**Table of maximum shift of a host atom and outward shift of the neighbours for point defects in crystals that contain phosphorus**

The table below gives the maximum shift of a host atom and outward shift of the neighbours of 9 point defects in crystals that contain phosphorus, which I calculated with PBE in GPAW 26.7.0.

| crystal | crystal structure | defect | max. shift of a host atom (Å) | mean outward shift of neighbours (Å) |
|---|---|---|---|---|
| Cd2PI | P3m1 | Cd vacancy (4-fold site), cell of 35 atoms | 0.4 | 0.421 |
| Ca3PI3 | Pm-3m | I-on-P antisite, cell of 28 atoms | 0.4 | 0.372 |
| B4SbP3 | P-43m | P vacancy, cell of 31 atoms | 0.2 | 0.171 |
| Al4SbP3 | R3m | Al-on-P antisite (site 2 of 3), cell of 32 atoms | 0.1 | 0.106 |
| B6P | R-3m | B vacancy (next to 6 B), cell of 27 atoms | 0.2 | 0.038 |
| LiHgP | R3m | Li vacancy, +3% biaxial strain in the (111) plane, cell of 23 atoms | 0.1 | 0.030 |
| Li3Be4AgP4 | I4mm | Be-on-P antisite (site 3 of 3), cell of 24 atoms | 0.5 | 0.005 |
| InP | wurtzite | In vacancy, cell of 35 atoms | 0.2 | -0.138 |
| Al3As2P | P3m1 | P vacancy, cell of 23 atoms | 0.5 | -0.148 |

The Cd vacancy in Cd2PI has the largest outward shift of the neighbours in the table, at 0.421 Å, and the P vacancy in Al3As2P the smallest, at -0.148 Å. In this set, knowing the maximum shift of a host atom of a crystal tells little about its outward shift of the neighbours.